### The change in volume per atom and distance to the site's neighbours of point defects in crystals that contain oxygen from calculation

Calculations with the unnamed code at the HSE06 level supply the change in volume per atom and distance to the site's neighbours of the 7 point defects in crystals that contain oxygen assembled in the table.

```
crystal,crystal structure,defect,change in volume (%),mean distance to neighbours (Å)
Y2Si2O7,P2_1/m,"B-doped, cell of 44 atoms",-1.1,1.4702
CdO,rock salt,"Ga-doped, cell of 32 atoms",-0.9,2.0728
AlAgO2,P6_3/mmc,5.56% As,1.6,2.0870
ZrO2,Pca2_1,"V-doped, cell of 48 atoms",-0.3,2.1173
LaTiO3,Pnma,8.33% F,2.1,2.1815
SnO2,rutile,3.12% Se,3.0,2.4273
MgO2,Pa-3,"Pb-doped, cell of 48 atoms",4.2,2.4308
```

The data suggest that the change in volume per atom is generally larger in crystals whose distance to the site's neighbours is larger. One pair that goes against it is V-doped ZrO2 and AlAgO2 with 5.56% As. Although V-doped ZrO2 has the larger distance to the site's neighbours, 2.1173 Å compared with 2.0870 Å, its change in volume per atom of -0.3 % is smaller than the 1.6 % of AlAgO2 with 5.56% As.